For 11 crystals that contain strontium, the table gives the band gap and formation energy that VASP yields at the PBE level.

| crystal | structure | band gap (eV) | formation energy (eV/atom) |
|---|---|---|---|
| SrMg2Al2 | Cm | 0.0 | −0.10 |
| Sr2Zn5Ag5 | P6mm | 0.0 | −0.21 |
| SrAl2S4 | Cccm | 3.9 | −1.47 |
| SrCa2Cu3O6 | Cmmm | 0.0 | −1.76 |
| Ba2Sr2TeSe3 | P4mm | 1.9 | −1.96 |
| KSrLaTeO6 | F-43m | 2.3 | −1.96 |
| Sr2MnFeO6 | Fm-3m | 0.0 | −2.11 |
| SrCePdO4 | I4mm | 0.0 | −2.13 |
| Sr2ZrSnO6 | P4/m | 3.1 | −2.77 |
| SrHf2SnO6 | Amm2 | 3.4 | −2.95 |
| Sr2ZrNbO6 | P4/mmm | 0.0 | −3.05 |

The band gap does not follow the formation energy in any clear way here. The 7 crystals that contain oxygen have a mean formation energy of −2.39 eV/atom, the others one of −0.93 eV/atom. PBE usually gives band gaps smaller than those found in measurements.